The maximum gap near the Fermi level and outward shift of the neighbours shown below were not measured but calculated, with PBEsol in VASP, for 8 point defects in crystals that contain gallium.

```
crystal     crystal structure                                                      defect  max. gap near the Fermi level (eV)  mean outward shift of neighbours (Å)
Ga2In2AsP3                R3m  In-on-Ga antisite (next to 1 As and 3 P), cell of 32 atoms                                 0.2                                 0.116
GaCuSe2                 I-42d                                Cu vacancy, cell of 31 atoms                                 0.4                                −0.131
Al4GaP5                   R3m            Ga-on-P antisite (site 4 of 5), cell of 30 atoms                                 0.5                                 0.092
Ga4As3P                  Pmm2                  As vacancy (site 2 of 2), cell of 31 atoms                                 0.6                                −0.211
GaAlSb2                 P-4m2                         Al-on-Ga antisite, cell of 32 atoms                                 0.7                                 0.015
MgGa2O4                  Imma         O vacancy (next to 3 Ga and 1 Mg), cell of 27 atoms                                 1.4                                −0.031
GaCuI4                    I-4                         Ga-on-Cu antisite, cell of 30 atoms                                 1.5                                 0.491
ScGaO3                    R32                         Ga-on-Sc antisite, cell of 40 atoms                                 3.6                                −0.069
```

Knowing the outward shift of the neighbours of a crystal in this table does not tell us much about its maximum gap near the Fermi level, since the two show no clear relation here.